Computed volume per atom, formation energy and lattice parameter c for a set of crystals of space group Pmc2_1 that contain germanium

Calculated values of volume per atom, formation energy and lattice parameter c are given for 11 crystals of space group Pmc2_1 that contain germanium. All calculations were carried out in CP2K at the PBE level.

```json
[
  {"crystal": "GaCo4Ge3", "volume per atom (Å³)": 13.44, "formation energy (eV/atom)": -0.110, "c (Å)": 4.9848},
  {"crystal": "CoPtGe2", "volume per atom (Å³)": 15.16, "formation energy (eV/atom)": -0.310, "c (Å)": 5.4683},
  {"crystal": "NiPtGe2", "volume per atom (Å³)": 15.45, "formation energy (eV/atom)": -0.359, "c (Å)": 5.6218},
  {"crystal": "YTaGe2", "volume per atom (Å³)": 19.31, "formation energy (eV/atom)": -0.376, "c (Å)": 7.1412},
  {"crystal": "NiPdSiGe", "volume per atom (Å³)": 14.53, "formation energy (eV/atom)": -0.392, "c (Å)": 5.5483},
  {"crystal": "CoPtSiGe", "volume per atom (Å³)": 14.37, "formation energy (eV/atom)": -0.423, "c (Å)": 5.3748},
  {"crystal": "NiPtSiGe", "volume per atom (Å³)": 14.70, "formation energy (eV/atom)": -0.430, "c (Å)": 5.4849},
  {"crystal": "PdPtGe2", "volume per atom (Å³)": 16.92, "formation energy (eV/atom)": -0.438, "c (Å)": 5.8289},
  {"crystal": "YTaSiGe", "volume per atom (Å³)": 18.54, "formation energy (eV/atom)": -0.455, "c (Å)": 7.0680},
  {"crystal": "PdPtSiGe", "volume per atom (Å³)": 16.15, "formation energy (eV/atom)": -0.479, "c (Å)": 5.7389},
  {"crystal": "PtRuSiGe", "volume per atom (Å³)": 15.27, "formation energy (eV/atom)": -0.487, "c (Å)": 5.7636}
]
```

A tendency is seen for the volume per atom to be larger where the lattice parameter c is larger. One deviation is found for NiPdSiGe and CoPtGe2. The lattice parameter c is 5.5483 Å for NiPdSiGe and 5.4683 Å for CoPtGe2, while the volume per atom is 14.53 Å³ and 15.16 Å³, so the volume per atom of NiPdSiGe is smaller despite its larger lattice parameter c. Among the listed crystals, the volume per atom of YTaGe2 is largest and that of GaCo4Ge3 is smallest, with 19.31 Å³ and 13.44 Å³ respectively.

It is not shown by calculations of this type that all of these crystals can be made. Some have so far only been described on paper.